### Mean nearest-neighbour distance, formation energy and density for a set of crystals that contain bismuth

The table below lists the mean nearest-neighbour distance, formation energy and density of 11 crystals that contain bismuth, as calculated with rSCAN in VASP.

| crystal | structure | mean nearest-neighbour distance (Å) | formation energy (eV/atom) | density (g/cm³) |
|---|---|---|---|---|
| Nb3Bi | Pm-3n | 2.7644 | -0.0364 | 10.5 |
| Nb6BiSb | Pm-3 | 2.7168 | -0.1909 | 9.7 |
| TaPb2BiO6 | Amm2 | 2.0699 | -1.9010 | 9.0 |
| SnPbBi2O6 | R-3 | 2.1672 | -1.4104 | 8.6 |
| KBiO3 | cubic perovskite | 2.2776 | -1.2478 | 6.6 |
| AlInBi2 | P3m1 | 2.8127 | -0.0063 | 6.5 |
| Ca2Pb2BiSbS | I4mm | 2.8595 | -0.7629 | 6.3 |
| AlGaBiAs | Pmm2 | 2.5634 | -0.2032 | 5.8 |
| Mg4PbBi2P2 | P4/mmm | 2.7001 | -0.2636 | 5.2 |
| Al4Bi2SbAs | P-42m | 2.5991 | -0.1817 | 5.2 |
| Mg3Bi | Cu3Au type | 3.2421 | -0.1092 | 4.9 |

If the crystals are compared pairwise, the one with the larger mean nearest-neighbour distance mostly also has the higher formation energy. If Ca2Pb2BiSbS is compared with Al4Bi2SbAs, the tendency is seen to be reversed. The mean nearest-neighbour distance of Ca2Pb2BiSbS (2.8595 Å) is larger than that of Al4Bi2SbAs (2.5991 Å), whereas its formation energy (-0.7629 eV/atom) is lower than that of Al4Bi2SbAs (-0.1817 eV/atom). At one end of the range lies Mg3Bi, whose mean nearest-neighbour distance of 3.2421 Å is the largest in the table. At the other end lies TaPb2BiO6, with 2.0699 Å.